**A table of minimum direct gaps for crystals that contain bismuth**

Consider the 14 crystals that contain bismuth in the table below, whose minimum direct gaps have been obtained from WC calculations run in Quantum ESPRESSO 7.5. The calculations were done on structures relaxed beforehand with a separate method, PBEsol. Unlike the other columns, the mean atomic mass needs no calculation of this kind, since it follows from the formula.

| crystal | structure | minimum direct gap (eV) | mean atomic mass (u) |
|---|---|---|---|
| BiOF | R-3m | 3.0 | 81.33 |
| LaAl2BiO6 | R32 | 2.8 | 49.78 |
| TaBiO4 | Pmn2_1 | 2.7 | 75.65 |
| La2AlBiO6 | I4/m | 2.6 | 60.98 |
| NaHf2BiO6 | I-42m | 2.4 | 68.49 |
| CsKAgBiBr6 | F-43m | 2.2 | 96.83 |
| TaPb2BiO6 | I4/m | 1.8 | 90.03 |
| ZrCoBi | half-Heusler | 1.7 | 119.71 |
| KBiS2 | R-3m | 1.7 | 78.05 |
| RbBiS2 | R-3m | 1.7 | 89.64 |
| NbBiO4 | Cmmm | 1.3 | 60.98 |
| LaBi3O8 | Cm | 1.2 | 74.49 |
| AgBiS2 | R-3m | 1.1 | 95.24 |
| NaLiBi2O6 | R3 | 0.7 | 54.39 |

Sorting the crystals by minimum direct gap leaves the mean atomic mass scattered, so within this table the two are not clearly related. The minimum direct gap ranges from 0.7 eV for NaLiBi2O6 up to 3.0 eV for BiOF.